The mean nearest-neighbour distance and in-plane Young's modulus given here for 6 single layers that contain oxygen are calculated values, obtained with PET-OMAD-S in UPET 0.3.1.

| crystal | mean nearest-neighbour distance (Å) | in-plane Young's modulus (N/m) |
|---|---|---|
| MgTiO3 | 1.9082 | 101 |
| Au2SO4 | 1.6487 | 32 |
| Cu2SO4 | 1.5898 | 35 |
| SnO2 | 2.1019 | 120 |
| CuO | 1.9208 | 150 |
| HfO2 | 2.0888 | 156 |

Values of mean nearest-neighbour distance extend from 1.5898 Å, calculated for Cu2SO4, up to 2.1019 Å, calculated for SnO2. As a rule, crystals whose mean nearest-neighbour distance is larger also have a higher in-plane Young's modulus. An exception is formed by Au2SO4 and Cu2SO4: Au2SO4 has the larger mean nearest-neighbour distance (1.6487 Å against 1.5898 Å), yet its in-plane Young's modulus is lower (32 N/m against 35 N/m).